# Computed gap between filled and empty levels and defect formation energy for point defects in crystals that contain tin

The data set covers 9 point defects in crystals that contain tin. For each of them it gives the gap between filled and empty levels and defect formation energy, calculated with PBEsol using VASP.

```
crystal,crystal structure,defect,gap between filled and empty levels (eV),defect formation energy (eV)
SnSiO4,C222_1,"Si-on-Sn antisite, cell of 24 atoms",3.29,-4.501
GeSn3O8,P2/m,"Sn-on-Ge antisite, cell of 48 atoms",1.07,-0.210
Si3Ge4Sn3,R3m,"Ge-on-Si antisite (next to 1 Ge and 3 Si), cell of 30 atoms",0.00,-0.122
PtSnS4,Imma,"Sn-on-Pt antisite, cell of 24 atoms",0.74,-0.094
Si7Sn,P-43m,"Sn-on-Si antisite (next to 4 Si), cell of 32 atoms",0.07,0.421
CoCu2SnS4,I-42m,"Sn interstitial, cell of 33 atoms",0.00,1.827
ZnCu2SnSe2S2,Fmm2,"S vacancy, cell of 31 atoms",0.03,2.002
Si3Sn,Pmn2_1,"Sn vacancy, cell of 31 atoms",0.00,2.989
Si4SnC5,R3m,"Cu interstitial, cell of 41 atoms",0.00,4.789
```

On the whole, defect formation energy and gap between filled and empty levels move in opposite directions: where the defect formation energy is higher, the gap between filled and empty levels tends to be smaller. For the S vacancy in ZnCu2SnSe2S2 and the Ge-on-Si antisite in Si3Ge4Sn3 the tendency is reversed: defect formation energy 2.002 eV against -0.122 eV, gap between filled and empty levels 0.03 eV against 0.00 eV, so the S vacancy in ZnCu2SnSe2S2 has the higher defect formation energy but the larger gap between filled and empty levels.

Defect energies refer to atoms exchanged with the pure elements, and every defect is neutral.